All entries in the table below, the volume per atom, estimated Vickers hardness and Debye temperature of 12 crystals that contain indium, are results of calculations with MACE-MPA-0 performed in MACE 0.3.16.

```
crystal             volume per atom (Å³)  estimated Vickers hardness (GPa)  elastic Debye temperature (K)
Al3Ga2InN6 (P31m)                  11.82                             14.72                            647
AlGa3InBP6 (P1)                    20.00                              5.99                            396
Ga2InB2P5 (I-4m2)                  17.62                              5.58                            386
Al8In2Sb4AsP5 (Cm)                 25.17                              4.49                            316
In3AsP2 (Cm)                       27.60                              3.98                            257
Ga3InSbAs2P (Pm)                   25.99                              3.88                            254
Al6InSb5P2 (R3m)                   27.70                              3.68                            270
Al4In2Sb3As3 (Cm)                  28.22                              3.67                            252
AlGa3In2Sb6 (P31m)                 31.78                              3.47                            220
In4As3P (I-42m)                    28.82                              3.47                            230
In6As5P (P3m1)                     29.18                              3.27                            222
In3SbAs2 (P3m1)                    31.88                              2.72                            193
```

The Debye temperature is highest for Al3Ga2InN6 (647 K) and lowest for In3SbAs2 (193 K). The Debye temperature and the estimated Vickers hardness broadly go together: where the Debye temperature is higher, the estimated Vickers hardness is usually higher as well. Compare Al6InSb5P2 with In3AsP2. Although Al6InSb5P2 has the higher Debye temperature (270 K versus 257 K), its estimated Vickers hardness of 3.68 GPa is lower than that of In3AsP2, which is 3.98 GPa. A useful split is between the 7 crystals that contain arsenic and the others. The mean Debye temperature is 246 K for the former and 384 K for the latter.